For 6 crystals of three elements, this entry gives Young's modulus, mean nearest-neighbour distance, transverse speed of sound and longitudinal speed of sound as obtained from PBEsol calculations in VASP.

| crystal | structure | Young's modulus (GPa) | mean nearest-neighbour distance (Å) | transverse speed of sound (km/s) | longitudinal speed of sound (km/s) |
|---|---|---|---|---|---|
| ZnSiO3 | R32 | 232.8 | 1.8376 | 4.071 | 8.12 |
| MnBe3Se4 | P-43m | 86.0 | 2.2774 | 2.732 | 5.12 |
| Ca3SnSe4 | Pm-3m | 78.8 | 2.9496 | 2.645 | 4.61 |
| Li4SeS | R-3m | 71.1 | 2.4776 | 3.553 | 5.77 |
| LiGaSe2 | I-42d | 44.5 | 2.4409 | 2.005 | 3.81 |
| KNa2P | Heusler | 37.9 | 3.1016 | 2.687 | 4.66 |

The Young's modulus and the mean nearest-neighbour distance mostly move in opposite directions in this table. Compared with LiGaSe2, Ca3SnSe4 has a higher Young's modulus, 78.8 GPa against 44.5 GPa. Even so, its mean nearest-neighbour distance of 2.9496 Å is larger than that of LiGaSe2, 2.4409 Å. Between ZnSiO3, at 1.8376 Å, and KNa2P, at 3.1016 Å, lie all other mean nearest-neighbour distances of the table.